Computed birefringence, refractive index and effective electron mass across crystals that contain lithium

Calculations with PBE in Quantum ESPRESSO give the birefringence, refractive index and effective electron mass shown here. The set holds 8 crystals that contain lithium. One column is different. The mean atomic mass comes from the formula, not from the calculations.

\begin{tabular}{lrrrrr}
\hline
crystal & structure & birefringence, extraordinary less ordinary index & long-wavelength refractive index & electron mass (mₑ) & mean atomic mass (u) \\
\hline
LiIO3 & P6\_3 & -0.14 & 1.902 & 0.905 & 36 \\
LiBr & NiAs type & -0.01 & 1.854 & 0.357 & 43 \\
LiI & NiAs type & 0.00 & 2.042 & 0.295 & 67 \\
LiCl & NiAs type & 0.00 & 1.720 & 0.482 & 21 \\
Li3Sb & Fm-3m & 0.00 & 3.185 & 0.359 & 36 \\
Li2O & antifluorite & 0.00 & 1.707 & 0.525 & 10 \\
Li2Te & antifluorite & 0.00 & 2.229 & 0.359 & 47 \\
LiPF6 & R-3 & 0.00 & 1.363 & 0.845 & 19 \\
\hline
\end{tabular}

Look at refractive index and mean atomic mass side by side. A higher refractive index usually comes with a higher mean atomic mass. Not every crystal fits. Li3Sb has a higher refractive index than LiI (3.185 against 2.042), but a lower mean atomic mass (36 u against 67 u).